The table below lists the formation energy, mean nearest-neighbour distance and density of 16 crystals that contain titanium, all calculated with r2SCAN in the unnamed plane-wave code.

| crystal | structure | formation energy (eV/atom) | mean nearest-neighbour distance (Å) | density (g/cm³) |
|---|---|---|---|---|
| TiWO4 | P-42_1m | −2.6408 | 1.908 | 7.516 |
| TiVW2O8 | Cm | −2.4494 | 1.917 | 7.327 |
| ZrTi2Pb3O9 | Cmmm | −2.5648 | 2.090 | 8.123 |
| Ti2CN | Pmmn | −1.5380 | 2.124 | 5.161 |
| TiBiO3 | cubic perovskite | −2.1169 | 2.132 | 8.286 |
| ZrTi2N3 | Immm | −1.8931 | 2.133 | 6.082 |
| TiTaN2 | Imm2 | −1.4444 | 2.161 | 10.390 |
| Ba2TiMoO6 | Fm-3m | −3.0157 | 2.172 | 6.591 |
| TiTa3C4 | P4/mmm | −0.8577 | 2.183 | 12.169 |
| Ti6AlGaC2 | P4/mmm | −0.7178 | 2.249 | 4.717 |
| TiSe2 | P2_1/c | −1.1060 | 2.515 | 5.417 |
| TiTa3Si8 | C222 | −0.4602 | 2.535 | 7.875 |
| TiTa3Si6Ge2 | C2 | −0.3786 | 2.554 | 8.481 |
| TiSiGe | C2/c | −0.4405 | 2.572 | 5.523 |
| Ti2Mo5 | C2/m | −0.1067 | 2.699 | 8.703 |
| TiSn | NiAs type | −0.1588 | 2.813 | 6.221 |

Looking down the mean nearest-neighbour distance column, the values run from 1.908 Å for TiWO4 up to 2.813 Å for TiSn. Crystals with a higher formation energy tend, on the whole, to have a larger mean nearest-neighbour distance as well. Compare Ti2CN with Ba2TiMoO6: Ti2CN has the higher formation energy, −1.5380 eV/atom as against −3.0157 eV/atom, and yet its mean nearest-neighbour distance (2.124 Å) is smaller than that of Ba2TiMoO6 (2.172 Å).

Whether all of these crystals can actually be made is not something these calculations reveal, and some have so far existed only on paper.